This table holds calculated work function, mean nearest-neighbour distance and surface energy for 6 films with (10-10) faces. The calculations used r2SCAN and were run in VASP 6.6.1.

| crystal | crystal structure | film | work function (eV) | mean nearest-neighbour distance (Å) | surface energy (J/m²) |
|---|---|---|---|---|---|
| Hf(10-10) | hcp | 5.5 Å | 4.006 | 3.0087 | 2.1 |
| NiSe(10-10) | NiAs type | 9.5 Å | 5.207 | 2.4492 | 0.5 |
| YOs2(10-10) | P6_3/mmc | 4.5 Å | 3.070 | 2.6517 | 2.2 |
| NbW2(10-10) | CdI2 type | 15.6 Å | 4.187 | 2.6830 | 3.5 |
| PdIr5(10-10) | P-3m1 | 7.0 Å | 5.196 | 2.6306 | 2.8 |
| IrRu(10-10) | P-3m1 | 7.0 Å | 5.137 | 2.6020 | 2.9 |

Crystals with a larger mean nearest-neighbour distance mostly have a smaller work function. Hf(10-10) does not follow this: its mean nearest-neighbour distance is larger than that of YOs2(10-10) (3.0087 Å against 2.6517 Å), yet its work function is larger (4.006 eV against 3.070 eV). YOs2(10-10) and PdIr5(10-10) have nearly the same mean nearest-neighbour distance (2.6517 Å and 2.6306 Å) but clearly different values of the work function (3.070 eV and 5.196 eV).